Each row is one of 9 sheets that contain tellurium. The columns hold the energy above the bulk, layer spacing, mean nearest-neighbour distance and work function. We calculated them in VASP with rev-vdW-DF2.

| crystal | form | energy above the bulk (J/m²) | layer spacing (Å) | mean nearest-neighbour distance (Å) | work function (eV) |
|---|---|---|---|---|---|
| TiTe2 | 3 layers | 0.5 | 6.60 | 2.7669 | 5.1 |
| TiCrTe4 | 2 layers | 0.4 | 6.66 | 2.7122 | 5.1 |
| In2Te3 | 3 layers | 0.4 | 9.49 | 2.9602 | 5.4 |
| MnFeTe2 | 2 layers | 0.5 | 6.46 | 2.5721 | 4.5 |
| ZrHfTe2S2 | 3 layers | 0.4 | 6.46 | 2.6558 | 5.2 |
| HfNbTe2Se2 | 2 layers | 0.4 | 6.58 | 2.6982 | 4.9 |
| FeTe | 3 layers | 0.4 | 6.56 | 2.5597 | 4.5 |
| PtTe | 3 layers | 0.6 | 6.74 | 2.6198 | 4.8 |
| CoTe2 | 2 layers | 0.7 | 5.58 | 2.5351 | 5.0 |

- In most cases a larger mean nearest-neighbour distance goes with a larger layer spacing.
- The tendency does not always hold. For TiTe2 the mean nearest-neighbour distance is 2.7669 Å, for PtTe it is 2.6198 Å. The layer spacing of TiTe2 is 6.60 Å, which is smaller than the 6.74 Å of PtTe.
- The mean nearest-neighbour distance spans a range from 2.5351 Å for CoTe2 to 2.9602 Å for In2Te3.